## Computed maximum atomic spin moment and gap between filled and empty levels across point defects in crystals that contain oxygen

We report the maximum atomic spin moment and gap between filled and empty levels of 13 point defects in crystals that contain oxygen, calculated at the PBE+D3(BJ) level with Quantum ESPRESSO. We used structures previously relaxed at the PBEsol level.

```
crystal    crystal structure                                                               defect  max. spin moment of an atom (μB)  gap between filled and empty levels (eV)
LiAlO2                  R-3m                                     H interstitial, cell of 29 atoms                             0.446                                      1.72
Al2O3                   C2/m                                            N-doped, cell of 30 atoms                             0.552                                      1.65
GeO2                  P3_121                                                              16.7% N                             0.612                                      1.00
In2Si2O7                C2/m                                                              14.3% N                             0.472                                      0.66
Si2N2O                Cmc2_1                                           Sb-doped, cell of 30 atoms                             0.183                                      0.52
K3BiO3                 P2_13                                           Pb-doped, cell of 28 atoms                             0.209                                      0.47
AlGa2InO6                 R3                                         In vacancy, cell of 39 atoms                             0.418                                      0.04
ZnBe3O4                I-42m  Li-doped, +0.5% biaxial strain in the (001) plane, cell of 40 atoms                             0.109                                      0.00
CaH2CClO3               C2/m                                         Cl vacancy, cell of 31 atoms                             0.060                                      0.00
SiGeO4                C222_1                                           In-doped, cell of 24 atoms                             0.146                                      0.00
Zn2SiO4                I-42d                                         Zn vacancy, cell of 27 atoms                             0.182                                      0.00
MgGeO3                  C2/m                                                               25% In                             0.349                                      0.00
SiGeSn2O8                I-4                           Sn vacancy (8-fold site), cell of 23 atoms                             0.426                                      0.00
```

The mean gap between filled and empty levels comes to 1.14 eV across the 3 crystals that contain aluminium, and to 0.27 eV across the others. Crystals with a larger maximum atomic spin moment tend to have a larger gap between filled and empty levels as well. An exception appears for the Sn vacancy in SiGeSn2O8 and Sb-doped Si2N2O, where the Sn vacancy in SiGeSn2O8 has the larger maximum atomic spin moment (0.426 μB against 0.183 μB) but a smaller gap between filled and empty levels (0.00 eV against 0.52 eV). GeO2 with 16.7% N and the H interstitial in LiAlO2 do not follow the tendency either, since GeO2 with 16.7% N has the larger maximum atomic spin moment (0.612 μB vs. 0.446 μB) while its gap between filled and empty levels is smaller than that of the H interstitial in LiAlO2 (1.00 eV vs. 1.72 eV).